### Young's modulus, density of states near the Fermi level and elastic constant C12 of crystals of space group I4/mcm

Below are calculated values of Young's modulus, density of states near the Fermi level and elastic constant C12 for 9 crystals of space group I4/mcm. The calculations used r2SCAN in the unnamed plane-wave code. The mean atomic mass is given for reference. It follows from the formula alone.

<table>
<tr><th>crystal</th><th>Young's modulus (GPa)</th><th>DOS within 0.2 eV of the Fermi level (states/eV per atom)</th><th>C12 (GPa)</th><th>mean atomic mass (u)</th></tr>
<tr><td>CoGe2</td><td>197</td><td>0.395</td><td>68</td><td>68</td></tr>
<tr><td>In2Pt</td><td>99</td><td>0.365</td><td>87</td><td>142</td></tr>
<tr><td>V2Co</td><td>178</td><td>1.083</td><td>198</td><td>54</td></tr>
<tr><td>RuSn2</td><td>176</td><td>0.615</td><td>86</td><td>113</td></tr>
<tr><td>CuIr2</td><td>166</td><td>1.193</td><td>233</td><td>149</td></tr>
<tr><td>CoMo2</td><td>314</td><td>0.997</td><td>218</td><td>84</td></tr>
<tr><td>Ta2Ni</td><td>260</td><td>0.868</td><td>198</td><td>140</td></tr>
<tr><td>Hf2Co</td><td>100</td><td>0.936</td><td>172</td><td>139</td></tr>
<tr><td>Ta2Co</td><td>220</td><td>0.836</td><td>203</td><td>140</td></tr>
</table>

The elastic constant C12 is highest for CuIr2, with 233 GPa. It is lowest for CoGe2, with 68 GPa. Sorting by density of states near the Fermi level roughly sorts by elastic constant C12 in the same direction. The match is not exact. Hf2Co and Ta2Co do not fit the tendency. The density of states near the Fermi level is 0.936 states/eV per atom for Hf2Co and 0.836 states/eV per atom for Ta2Co. The elastic constant C12 is 172 GPa for Hf2Co and 203 GPa for Ta2Co, so the elastic constant C12 of Hf2Co is lower.